### Table of static permittivity, linear thermal expansion coefficient at 300 K and elastic constant C12 for crystals with the zinc-blende structure

This table gives calculated values of the static permittivity, linear thermal expansion coefficient at 300 K and elastic constant C12 for 8 crystals with the zinc-blende structure. All values come from PBEsol calculations run in VASP 6.6.1.

| crystal | static relative permittivity | linear thermal expansion at 300 K (×10⁻⁶/K) | C12 (GPa) |
|---|---|---|---|
| SiC | 10.40 | 2 | 137.01 |
| GaN | 10.52 | 4 | 146.78 |
| LiBr | 4.71 | 19 | 18.78 |
| AlN | 8.49 | 3 | 158.95 |
| GeC | 11.00 | 3 | 114.49 |
| BeTe | 8.54 | 7 | 40.50 |
| BeS | 7.28 | 6 | 65.49 |
| BN | 6.89 | 2 | 184.22 |

Look at the series BN 2 ×10⁻⁶/K, AlN 3 ×10⁻⁶/K, GaN 4 ×10⁻⁶/K. One element goes down its group from left to right, and the linear thermal expansion coefficient at 300 K increases every time. The linear thermal expansion coefficient at 300 K and the elastic constant C12 tend to move in opposite directions in this table, although not every pair of crystals follows the pattern. One exception is AlN, whose linear thermal expansion coefficient at 300 K of 3 ×10⁻⁶/K is larger than the 2 ×10⁻⁶/K of SiC, whilst its elastic constant C12, 158.95 GPa, is higher than 137.01 GPa.